## Calculated volume per atom and maximum zone-centre phonon frequency without LO shift of crystals that contain zinc

The table gives volume per atom and maximum zone-centre phonon frequency without LO shift for 6 crystals that contain zinc, calculated with WC in GPAW 26.7.0. Mean atomic mass is not a calculated result. It follows from the formula.

| crystal | structure | mean atomic mass (u) | volume per atom (Å³) | max. phonon at Γ, no LO shift (cm⁻¹) |
|---|---|---|---|---|
| ZnHgSe2 | P3m1 | 105.98 | 25.552 | 208.95 |
| ZnO | rock salt | 40.69 | 9.708 | 238.90 |
| HgZnTe2 | P3m1 | 130.29 | 31.030 | 173.98 |
| ZnTe | P6_422 | 96.49 | 25.042 | 202.24 |
| YZn | CsCl type | 77.14 | 21.755 | 148.29 |
| ZrZn3 | Cu3Au type | 71.84 | 16.087 | 222.37 |

The volume per atom ranges from 9.708 Å³ for ZnO to 31.030 Å³ for HgZnTe2. The crystals stand in one and the same order whether sorted by mean atomic mass or by volume per atom.